The table lists the band gaps of 8 crystals that contain oxygen, calculated with LDA in Quantum ESPRESSO. PBE provides the relaxed crystal structures that these calculations start from. Unlike the other columns, the mean atomic mass comes from the formula alone, not from the calculations. Band gaps calculated with LDA are usually smaller than measured ones.

```
crystal    structure  mean atomic mass (u)  band gap (eV)
BaSrZr2O6       Cmmm                  50.3          3.071
HfSnPb2O6        R3m                  80.8          2.889
KLiTa2O6          R3                  50.4          2.577
BaSrTi2O6       Amm2                  41.7          1.778
ZnO         wurtzite                  40.7          0.667
AlTlBi2O6     P4/mmm                  74.5          0.000
NaAgO         P4/mmm                  49.0          0.000
TiIrO3           R3c                  57.6          0.000
```

The mean atomic mass does not follow the band gap in any clear way here.